Debye temperature and estimated Vickers hardness for crystals that contain phosphorus

Calculated values (r2SCAN, VASP 6.6.1) of the Debye temperature and estimated Vickers hardness are tabulated for 7 crystals that contain phosphorus.

| crystal | structure | elastic Debye temperature (K) | estimated Vickers hardness (GPa) |
|---|---|---|---|
| GaInP2 | P3m1 | 360.0 | 6.43 |
| Ga3SbAsP | P3m1 | 331.9 | 6.41 |
| GaIn3P4 | Pm | 330.1 | 5.77 |
| Ga4Sb3P | Pmm2 | 299.5 | 5.85 |
| In2AsP | Pmn2_1 | 274.9 | 4.81 |
| In2AsP | R3m | 274.4 | 4.79 |
| In4SbAsP2 | Pmm2 | 257.5 | 4.43 |

The Debye temperature ranges from 257.5 K for In4SbAsP2 to 360.0 K for GaInP2. Crystals with a higher estimated Vickers hardness mostly have a higher Debye temperature as well. Ga4Sb3P and GaIn3P4 run against this. Ga4Sb3P has the higher estimated Vickers hardness (5.85 GPa against 5.77 GPa), but its Debye temperature, 299.5 K, is lower than the 330.1 K of GaIn3P4. The 4 crystals that contain gallium have a mean Debye temperature of 330.4 K, the others one of 268.9 K.